# Crystals that contain gallium: calculated minimum direct gaps

Using G0W0@LDA as implemented in ABINIT 10.8.3, we computed the minimum direct gaps of 8 crystals that contain gallium. The table below summarizes these values. All structures had previously been relaxed with LDA, a different method from the one used for the properties. The mean atomic mass listed here is fixed by the formula and is therefore not an outcome of the calculations.

```
crystal    structure  minimum direct gap (eV)  mean atomic mass (u)
GaAlSb2         P3m1                    0.693                  85.1
GaAs     zinc blende                    1.207                  72.3
Ga2AsP          P3m1                    1.403                  61.3
Ga2AsP         P-4m2                    1.844                  61.3
GaP      zinc blende                    2.848                  50.3
AlGa2P3         P3m1                    2.896                  43.2
GaN      zinc blende                    3.279                  41.9
GaN         wurtzite                    3.454                  41.9
```

The mean atomic mass and the minimum direct gap largely run against each other, so a higher mean atomic mass mostly comes with a smaller minimum direct gap. Among these crystals, GaN (wurtzite) has the largest minimum direct gap at 3.454 eV, while GaAlSb2 has the smallest at 0.693 eV. The minimum direct gap drops steadily along GaN (zinc blende) 3.279 eV, GaP 2.848 eV, GaAs 1.207 eV, in which only one element changes, each time to the next member down its group.